Computed density of states near the Fermi level and mean nearest-neighbour distance for crystals of space group Pmmn

The table below holds the density of states near the Fermi level and mean nearest-neighbour distance of 14 crystals of space group Pmmn. All values were calculated with PBEsol in VASP.

| crystal | DOS within 0.2 eV of the Fermi level (states/eV per atom) | mean nearest-neighbour distance (Å) |
|---|---|---|
| RuC2 | 0.531 | 1.687 |
| ZrTiGe2 | 0.407 | 2.645 |
| TiTaWMo | 0.990 | 2.690 |
| NaIn | 0.368 | 3.200 |
| NiAg2Sn | 0.411 | 2.716 |
| TiTaC2 | 0.299 | 2.171 |
| TiW | 1.275 | 2.621 |
| RuB2 | 0.212 | 1.929 |
| ZnCdO2 | 0.129 | 2.156 |
| GaAlP2 | 0.447 | 2.516 |
| Cu3Pb | 0.289 | 2.549 |
| Pd3Sn | 0.378 | 2.773 |
| AgSn | 0.371 | 2.935 |
| ScTaAlAs | 0.391 | 2.610 |

At the extremes of mean nearest-neighbour distance stand NaIn with 3.200 Å and RuC2 with 1.687 Å. No evident pattern links the density of states near the Fermi level to the mean nearest-neighbour distance among these crystals.